Take 16 crystals that contain lead. Their volume per atom, formation energy and longitudinal speed of sound were worked out with PET-MAD-S 1.6 in UPET 0.3.1, and that is what the table shows.

```json
[
  {"crystal": "Si4PbC5 (R3m)", "volume per atom (Å³)": 11.85, "formation energy (eV/atom)": 0.201, "longitudinal speed of sound (km/s)": 8.07},
  {"crystal": "Si3Ge2PbC2 (Cmm2)", "volume per atom (Å³)": 17.01, "formation energy (eV/atom)": 0.461, "longitudinal speed of sound (km/s)": 5.31},
  {"crystal": "Si4Ge6SnPb (Pmm2)", "volume per atom (Å³)": 23.95, "formation energy (eV/atom)": 0.080, "longitudinal speed of sound (km/s)": 4.79},
  {"crystal": "Be2PbP2 (P-3m1)", "volume per atom (Å³)": 17.10, "formation energy (eV/atom)": -0.200, "longitudinal speed of sound (km/s)": 4.69},
  {"crystal": "Si3Ge5SnPb (P1)", "volume per atom (Å³)": 24.48, "formation energy (eV/atom)": 0.087, "longitudinal speed of sound (km/s)": 4.65},
  {"crystal": "SrZr2PbS6 (Pmm2)", "volume per atom (Å³)": 25.81, "formation energy (eV/atom)": -1.644, "longitudinal speed of sound (km/s)": 4.17},
  {"crystal": "Si8Ge6SnPb5 (Pm)", "volume per atom (Å³)": 26.73, "formation energy (eV/atom)": 0.271, "longitudinal speed of sound (km/s)": 4.13},
  {"crystal": "Mg3PbTe2Se2 (R3m)", "volume per atom (Å³)": 25.51, "formation energy (eV/atom)": -1.027, "longitudinal speed of sound (km/s)": 4.02},
  {"crystal": "Cd2PbSe2S (P-3m1)", "volume per atom (Å³)": 23.98, "formation energy (eV/atom)": -0.675, "longitudinal speed of sound (km/s)": 3.69},
  {"crystal": "SnPb6S7 (R-3m)", "volume per atom (Å³)": 26.51, "formation energy (eV/atom)": -0.666, "longitudinal speed of sound (km/s)": 3.61},
  {"crystal": "Ge4Sn2Pb3C (R3m)", "volume per atom (Å³)": 28.19, "formation energy (eV/atom)": 0.445, "longitudinal speed of sound (km/s)": 3.50},
  {"crystal": "Na2SrPbS4 (I-42m)", "volume per atom (Å³)": 26.14, "formation energy (eV/atom)": -1.213, "longitudinal speed of sound (km/s)": 3.47},
  {"crystal": "Pb4SeS3 (Pmmm)", "volume per atom (Å³)": 27.47, "formation energy (eV/atom)": -0.697, "longitudinal speed of sound (km/s)": 3.41},
  {"crystal": "SnPb3Te4 (C2/m)", "volume per atom (Å³)": 34.49, "formation energy (eV/atom)": -0.464, "longitudinal speed of sound (km/s)": 2.96},
  {"crystal": "Cd3HgPb2Te4Se2 (Cm)", "volume per atom (Å³)": 33.56, "formation energy (eV/atom)": -0.499, "longitudinal speed of sound (km/s)": 2.65},
  {"crystal": "Au2Pb (cubic Laves)", "volume per atom (Å³)": 21.84, "formation energy (eV/atom)": -0.052, "longitudinal speed of sound (km/s)": 2.62}
]
```

Looking across the table, a higher longitudinal speed of sound tends to come with a smaller volume per atom. The tendency does not hold for every pair. Si8Ge6SnPb5 has the higher longitudinal speed of sound (4.13 km/s against 2.62 km/s for Au2Pb), yet its volume per atom of 26.73 Å³ is larger than that of Au2Pb, at 21.84 Å³.

Averaged over the 3 crystals that contain carbon, the longitudinal speed of sound is 5.63 km/s. For the remaining ones it is 3.76 km/s. With longitudinal speeds of sound of 2.65 km/s and 2.62 km/s, Cd3HgPb2Te4Se2 and Au2Pb are practically level, while their volumes per atom, 33.56 Å³ and 21.84 Å³, differ clearly. Of all the crystals here, the longitudinal speed of sound is highest for Si4PbC5 (8.07 km/s) and lowest for Au2Pb (2.62 km/s).